For 14 crystals that contain oxygen, the band gaps given below were calculated with RPBE using GPAW. All structures were taken after a relaxation with PBEsol. The mean atomic mass was obtained from the chemical formula rather than from the calculations.

```
crystal,structure,band gap (eV),mean atomic mass (u)
CdAgAsO4,Cmcm,0.29,51.31
Li2O,antifluorite,5.14,9.96
BaSrZr2O6,P4/mmm,3.34,50.34
BaCaZr2O6,Amm2,3.48,45.59
HfTiO4,P2_12_12,2.67,48.39
AlCuO2,R-3m,1.98,30.63
VAlO4,I4_1/a,1.92,23.65
ZrTiPb2O6,P4mm,2.44,64.95
YTaO4,P-4m2,2.44,55.64
YTaO4,P2/c,4.08,55.64
HfSi3O8,P2/m,1.94,32.56
TaNbO5,P2_1/m,2.17,50.55
ScTaO4,P-4m2,2.62,48.32
Al4C2SO,Pm,0.15,22.50
```

The band gap ranges from 0.15 eV for Al4C2SO to 5.14 eV for Li2O. The band gap and the mean atomic mass vary here without a clear connection. Of the crystals listed, 3 contain aluminium. Their mean band gap is 1.35 eV, compared with 2.78 eV for the others.

RPBE usually underestimates band gaps compared with measurement.